**A table of minimum direct gaps for crystals that contain chlorine**

Using PBE in Elk, we obtained the minimum direct gaps of 12 crystals that contain chlorine. The table shows them. All geometries had been optimized with r2SCAN before this work. Mean atomic masses are taken from the formula alone.

```
crystal  structure  minimum direct gap (eV)  mean atomic mass (u)
K2ICl       P4/mmm                     4.30                    60
K2MgCl4     I4/mmm                     5.19                    35
LiCl     rock salt                     6.45                    21
CsCl     rock salt                     4.95                    84
KCl      rock salt                     5.20                    37
Cs2ClF        R-3m                     5.03                    80
Cd4CCl4     I4/mmm                     0.98                    67
AgCl     rock salt                     3.00                    72
Tl2ICl      P4/mmm                     1.84                   143
In2ICl      P4/mmm                     0.91                    98
RbCl     rock salt                     4.96                    60
NaCl     rock salt                     5.21                    29
```

The minimum direct gap largely runs against the mean atomic mass. Crystals with a higher mean atomic mass mostly show a smaller minimum direct gap. CsCl and Cd4CCl4 go against this trend. The mean atomic mass of CsCl is higher (84 u against 67 u). Yet its minimum direct gap is larger: 4.95 eV against 0.98 eV. Cs2ClF and K2ICl also break the trend. Cs2ClF has the higher mean atomic mass (80 u vs. 60 u), yet its minimum direct gap is larger than that of K2ICl (5.03 eV vs. 4.30 eV). For minimum direct gap, LiCl stands at the top with 6.45 eV. In2ICl stands at the bottom with 0.91 eV. In the series LiCl 6.45 eV, NaCl 5.21 eV, KCl 5.20 eV, RbCl 4.96 eV, CsCl 4.95 eV, one element moves down its group. The minimum direct gap falls at each step. On average, the minimum direct gap is 2.35 eV for the 3 crystals that contain iodine. For the rest, it is 4.55 eV.